Below you will find 10 films with (010) faces that contain phosphorus. Their ionisation energy and minimum direct gap were computed with HSE06@PBE in GPAW 26.7.0. The geometries come from an earlier relaxation with PBEsol.

```
crystal,crystal structure,film,ionisation energy (eV),minimum direct gap (eV)
AlGaAsP(010),Pmc2_1,6.8 Å,5.562,2.034
Ga3InAs2P2(010),Cm,4.0 Å,5.736,2.590
AlGaIn3P5(010),Cm,6.0 Å,5.768,1.373
AlGaBP3(010),Imm2,7.2 Å,5.427,1.768
AlGaPN(010),Cm,3.5 Å,6.434,3.725
Al5InAs3P3(010),Cm,12.0 Å,5.795,2.255
Mg2Be4P3N(010),Cm,3.5 Å,5.798,3.258
GaIn2AsP2(010),Imm2,6.1 Å,5.241,1.429
Ga2InAsP2(010),Imm2,18.0 Å,5.383,1.637
Al2GaAsP2(010),Imm2,17.6 Å,5.732,2.260
```

On the whole, a higher ionisation energy goes with a larger minimum direct gap in this table. Expect some exceptions. An example that breaks the pattern: AlGaIn3P5(010) (ionisation energy 5.768 eV, minimum direct gap 1.373 eV) and AlGaAsP(010) (ionisation energy 5.562 eV, minimum direct gap 2.034 eV). Although the ionisation energy of AlGaIn3P5(010) is higher, its minimum direct gap is smaller.